### Crystals of space group P-6m2: density and mean nearest-neighbour distance

We calculated the density and mean nearest-neighbour distance of 10 crystals of space group P-6m2. The method was vdW-DF-cx, and the program was SIESTA.

```
crystal,density (g/cm³),mean nearest-neighbour distance (Å)
AlBSbN,4.4,2.0239
GaBSbN,5.1,2.0420
InBSbN,5.6,2.1255
WMoN2F2,8.0,2.1430
TaMo5N6,10.1,2.1793
NbWMo2S8,5.6,2.4291
Mn6CoMo,9.1,2.4405
WMoSe4,8.0,2.5544
WSnSe2S2,6.9,2.6454
Mg7Al,1.9,3.1155
```

Knowing the density of a crystal in this table does not help predict its mean nearest-neighbour distance. Of all crystals listed, Mg7Al has the largest mean nearest-neighbour distance (3.1155 Å). AlBSbN has the smallest mean nearest-neighbour distance (2.0239 Å). In the series AlBSbN 2.0239 Å, GaBSbN 2.0420 Å, InBSbN 2.1255 Å, one element moves down its group. The mean nearest-neighbour distance rises at each step.